For 6 crystals of space group P-62m that contain nitrogen, I ran PBE calculations in CP2K and collected the lattice parameter c and density of states near the Fermi level in the table below.

\begin{tabular}{lrr}
\hline
crystal & c (Å) & DOS within 0.2 eV of the Fermi level (states/eV per atom) \\
\hline
TaN & 2.911 & 0.1 \\
Ta2NbN3 & 2.904 & 0.1 \\
Ta2VN3 & 2.874 & 0.2 \\
Ta2CrN3 & 2.885 & 0.3 \\
Ta2WN3 & 2.896 & 0.5 \\
Re3S3N2 & 2.700 & 0.7 \\
\hline
\end{tabular}

The lattice parameter c and the density of states near the Fermi level tend to move in opposite directions in this table. Ta2WN3 and Ta2VN3 go against this: the lattice parameter c of Ta2WN3 is larger (2.896 Å against 2.874 Å), yet its density of states near the Fermi level is higher (0.5 states/eV per atom against 0.2 states/eV per atom). A close match in lattice parameter c does not mean a close density of states near the Fermi level. Ta2NbN3 and Ta2WN3 have 2.904 Å and 2.896 Å, but 0.1 states/eV per atom and 0.5 states/eV per atom.